The density of states near the Fermi level and Fermi velocity given here for 6 crystals of the WC type are computed values. They come from BLYP calculations carried out with VASP 6.6.1. Structural relaxation was done separately, using PBEsol. The mean atomic mass is not a calculated result. It follows directly from the chemical formula.

| crystal | DOS within 0.2 eV of the Fermi level (states/eV per atom) | mean Fermi velocity (×10⁵ m/s) | mean atomic mass (u) |
|---|---|---|---|
| CuIr | 1.14 | 3.09 | 127.88 |
| AgIr | 1.12 | 3.33 | 150.05 |
| AuIr | 1.33 | 3.31 | 194.59 |
| IrRu | 0.88 | 5.61 | 146.64 |
| RuMo | 0.91 | 5.25 | 98.51 |
| PtIr | 1.68 | 3.39 | 193.65 |

The density of states near the Fermi level of PtIr is the highest in this set, at 1.68 states/eV per atom. At the other end, IrRu has a density of states near the Fermi level of 0.88 states/eV per atom. Sorting by mean atomic mass roughly sorts the crystals by density of states near the Fermi level as well. Where the mean atomic mass is higher, the density of states near the Fermi level is usually higher.

AgIr and CuIr run against this trend. AgIr has the higher mean atomic mass (150.05 u against 127.88 u). Yet its density of states near the Fermi level is lower, at 1.12 states/eV per atom against 1.14 states/eV per atom. Compare AuIr and PtIr. Their mean atomic masses are 194.59 u and 193.65 u, nearly equal. Their densities of states near the Fermi level are 1.33 states/eV per atom and 1.68 states/eV per atom, clearly different.